Calculations with WC in GPAW gave band gap and ionisation energy for 6 films with (010) faces that contain arsenic. The results are listed below. Before these calculations, the structures had been relaxed with PBEsol.

| crystal | crystal structure | film | band gap (eV) | ionisation energy (eV) |
|---|---|---|---|---|
| GaIn2As2P(010) | Cm | 4.2 Å | 1.66 | 5.16 |
| Ga3InSbAs3(010) | Cm | 4.2 Å | 1.42 | 5.13 |
| GaInAsP(010) | Pm | 18.3 Å | 0.91 | 5.01 |
| Ga3SbAsP(010) | Imm2 | 8.1 Å | 0.64 | 4.60 |
| In3SbAsP(010) | Imm2 | 10.9 Å | 0.55 | 4.58 |
| Al2Ga3AsP4(010) | Cm | 5.8 Å | 0.34 | 5.46 |

The band gap and the ionisation energy show no clear relation in this table.